# Calculated lattice parameter a and density of crystals of space group P4/mmm

Below are the lattice parameter a and density of 9 crystals of space group P4/mmm. They were calculated, not measured. The method was revPBE, and the program was VASP. Unlike the other columns, the mean atomic mass is fixed by the formula.

```
crystal,a (Å),mean atomic mass (u),density (g/cm³)
VIr,2.76,121.6,14.3
NbRh,2.88,97.9,10.1
NbIr,2.89,142.6,14.5
GaAuRe2,3.05,159.8,17.2
GaAuRu2,3.05,117.2,12.8
ZrNbN2,3.20,53.0,7.6
TaCo2Rh,3.76,100.4,12.7
Ba2NbInO6,4.22,57.8,6.3
Ba2TiPbO6,4.25,62.6,6.8
```

Sorted by lattice parameter a, the table starts with VIr at 2.76 Å. It ends with Ba2TiPbO6 at 4.25 Å. In most pairs of crystals, the one with the larger lattice parameter a has the lower density. An exception appears with GaAuRe2 and NbRh. With 3.05 Å, GaAuRe2 has the larger lattice parameter a, while NbRh has 2.88 Å. The density of GaAuRe2, 17.2 g/cm³, is higher than the 10.1 g/cm³ of NbRh. Compare NbRh with NbIr. Their lattice parameters a nearly match, 2.88 Å against 2.89 Å. Their densities, 10.1 g/cm³ and 14.5 g/cm³, are clearly apart.